# Results for crystals of space group P3m1: elastic constant C11 and Young's modulus

This section reports calculated elastic constant C11 and Young's modulus for 12 crystals of space group P3m1. All values were obtained with PET-OMat-S as implemented in UPET.

| crystal | C11 (GPa) | Young's modulus (GPa) |
|---|---|---|
| TaWMo2CN3 | 592.41 | 523.8 |
| Co2RhRu | 389.14 | 288.8 |
| FeCo8Ni | 276.24 | 215.1 |
| Sc3Ga5N8 | 257.84 | 175.1 |
| GaInN2 | 240.98 | 193.8 |
| In4B4As3PN4 | 211.05 | 169.3 |
| In8P3N5 | 130.99 | 94.5 |
| Al4Ga2SbAs5 | 109.87 | 88.8 |
| Ge15Pb | 96.80 | 82.9 |
| ScAlP2 | 91.55 | 41.9 |
| Ge6SnPb | 71.89 | 43.5 |
| In6Sb3As2P | 71.00 | 51.6 |

As a rule, the crystals whose elastic constant C11 is higher are also those whose Young's modulus is higher. The tendency is not without exceptions. Not every pair follows the trend, however. ScAlP2 has a higher elastic constant C11 than In6Sb3As2P, with 91.55 GPa compared with 71.00 GPa, but its Young's modulus of 41.9 GPa is lower than the 51.6 GPa of In6Sb3As2P.